Band gap and elastic constant C11 of crystals with the half-Heusler structure

The table below lists the band gap and elastic constant C11 of 8 crystals with the half-Heusler structure, all calculated with PBEsol in Quantum ESPRESSO 7.5.

\begin{tabular}{lrr}
\hline
crystal & band gap (eV) & C11 (GPa) \\
\hline
PtIrSi & 0.00 & 487.26 \\
TaNiSi & 0.00 & 305.49 \\
TaAlPt & 0.57 & 274.04 \\
TaGaPt & 1.00 & 260.98 \\
TaInPt & 1.02 & 255.25 \\
TiNiSn & 0.46 & 245.51 \\
NiRuSi & 0.00 & 220.90 \\
AlAgGe & 0.00 & 82.88 \\
\hline
\end{tabular}

The series TaAlPt 0.57 eV, TaGaPt 1.00 eV, TaInPt 1.02 eV swaps one element for the next one down its group, and each step raises the band gap. We see no clear link between the band gap and the elastic constant C11 among these crystals. The 3 crystals that contain silicon have a mean band gap of 0.00 eV, the others one of 0.61 eV.

It is well known that PBEsol usually underestimates band gaps compared with measurement.